Crystals of space group Pnnm: lattice parameter c, minimum direct gap and lattice parameter b from calculation

This table reports the lattice parameter c, minimum direct gap and lattice parameter b of 8 crystals of space group Pnnm, calculated with LAK using VASP 6.6.1.

```
crystal	c (Å)	minimum direct gap (eV)	b (Å)
RuP2	2.9279	1.21	5.96
FeAs2	2.9013	0.85	6.08
ZnCl2	3.5694	4.17	6.21
OsAs2	3.0821	1.23	6.26
RuAs2	3.0426	1.03	6.29
CdCl2	3.9703	3.59	6.41
CaCl2	4.1416	6.16	6.48
RuSb2	3.2771	0.72	6.83
```

There is a general tendency for the lattice parameter c to be larger where the minimum direct gap is larger. This does not hold for RuP2 compared with RuSb2. With a larger minimum direct gap, 1.21 eV versus 0.72 eV, RuP2 nonetheless has a smaller lattice parameter c, 2.9279 Å versus 3.2771 Å.